The table lists the minimum direct gaps of 10 crystals of three elements, calculated with PBE+D4 in CP2K 2026.2. The calculations used structures previously relaxed with r2SCAN. No calculation is involved in the mean atomic mass, which is determined by the formula.

| crystal | minimum direct gap (eV) | mean atomic mass (u) |
|---|---|---|
| AlGa2Sb3 (I-4m2) | 0.4 | 88.62 |
| BaCd2P2 (P-3m1) | 0.7 | 84.82 |
| ZnCS3 (R-3c) | 1.1 | 34.71 |
| Ga2BP3 (Imm2) | 1.2 | 40.53 |
| CaZn3O4 (I-42m) | 1.5 | 37.53 |
| Na2TeO3 (Pma2) | 3.3 | 36.93 |
| LaLuO3 (P2_1/m) | 4.0 | 72.38 |
| Mg2SiO4 (Pbam) | 4.8 | 20.10 |
| Mg2SiO4 (Pnma) | 4.9 | 20.10 |
| Mg2SiO4 (spinel) | 5.2 | 20.10 |

The minimum direct gap is mostly smaller where the mean atomic mass is higher, though not in every case. LaLuO3 and ZnCS3 run against this tendency: LaLuO3 has the higher mean atomic mass (72.38 u against 34.71 u), yet its minimum direct gap is larger (4.0 eV against 1.1 eV). At 5.2 eV, the minimum direct gap of Mg2SiO4 (spinel) is the largest in the set. That of AlGa2Sb3, 0.4 eV, is the smallest. The 3 crystals that contain silicon have a mean minimum direct gap of 5.0 eV, the others one of 1.7 eV.